This data set lists the shear modulus, formation energy and elastic constant C13 of 13 crystals that contain titanium, all calculated with r2SCAN in the unnamed plane-wave code.

```
crystal    structure  shear modulus (GPa)  formation energy (eV/atom)  C13 (GPa)
TiV2MoN4        P3m1               224.13                     −1.1569      173.8
TiNb2SiC4       P3m1                60.66                     −0.1383      166.8
TiW2          I4/mmm                47.57                     −0.0343      162.0
HfTi2CN2       P-3m1               185.28                     −1.6546      146.5
Ti3Co4Rh        R-3m                61.72                     −0.2890      134.2
TiVCN           P3m1               150.75                     −1.0774      134.2
Ti2AsC          R-3m                87.14                     −0.9645      126.9
TiWGe2          P4mm                91.07                     −0.1378      114.1
HfTiC2        P4/nmm               189.37                     −1.0393      112.8
TiMoC         I4_1md                73.81                     −0.4736      112.2
TiAlAg2       P4/mmm                48.11                     −0.0324       99.6
TiB         I4_1/amd               202.03                     −0.8694       91.8
TiAl3         I4/mmm                96.92                     −0.4485       50.0
```

As a rule, though not without exceptions, the crystals whose shear modulus is higher are those whose formation energy is lower. Set against TiVCN, TiB breaks the pattern: with 202.03 GPa its shear modulus is higher than the 150.75 GPa of TiVCN, but with −0.8694 eV/atom its formation energy is higher than the −1.0774 eV/atom of TiVCN.

The same kind of departure appears when TiWGe2 is compared with Ti3Co4Rh. The shear modulus of TiWGe2 is higher, at 91.07 GPa versus 61.72 GPa, while its formation energy is higher, at −0.1378 eV/atom versus −0.2890 eV/atom. For the 3 crystals that contain nitrogen, the mean formation energy comes to −1.2963 eV/atom, against −0.4427 eV/atom for the other entries.